Gap between filled and empty levels and maximum atomic spin moment of point defects in crystals that contain nitrogen from calculation

Listed below are 6 point defects in crystals that contain nitrogen with their gap between filled and empty levels and maximum atomic spin moment, all calculated with r2SCAN+D4 in VASP. Relaxation of the structures had been done with PBEsol ahead of these runs.

| crystal | crystal structure | defect | gap between filled and empty levels (eV) | max. spin moment of an atom (μB) |
|---|---|---|---|---|
| Al5GaN6 | P3m1 | Al vacancy (site 1 of 5), cell of 47 atoms | 0.050 | 0.49 |
| GaN | zinc blende | N interstitial, cell of 33 atoms | 0.111 | 0.46 |
| BN | zinc blende | Si-doped, cell of 54 atoms | 0.000 | 0.19 |
| Al3NO3 | R-3m | N vacancy, cell of 55 atoms | 0.880 | 0.18 |
| MgZnSi2N4 | P2_1 | N vacancy (site 4 of 4), cell of 31 atoms | 1.005 | 0.15 |
| Si3N4 | I-43d | N vacancy, cell of 27 atoms | 0.000 | 0.10 |

Between maximum atomic spin moment and gap between filled and empty levels, the table shows no evident link.